We report the mean nearest-neighbour distance and elastic constant C11 of 12 crystals of space group R3m, calculated at the PET-OMAD-S level with UPET.

```
crystal      mean nearest-neighbour distance (Å)  C11 (GPa)
Ga3In2Sb5                                 2.6911         78
GaIn3Bi2As2                               2.6769         69
MgZnTe2                                   2.6709         64
TaZnSb2                                   2.6311         48
CdSnSbP                                   2.6203         49
Ti4SeS7                                   2.4102         86
ZnInPS                                    2.3932        113
AlIn4As3N2                                2.3302         49
YSc2Ga2N5                                 2.2071        362
TiMoN                                     2.0704        355
ZrSiGe4N8                                 1.9315        428
LiCSN                                     1.4790         19
```

We see no systematic dependence of mean nearest-neighbour distance on elastic constant C11 here. Some of these crystals exist only on paper, and calculations of this type cannot tell whether all of them can be made.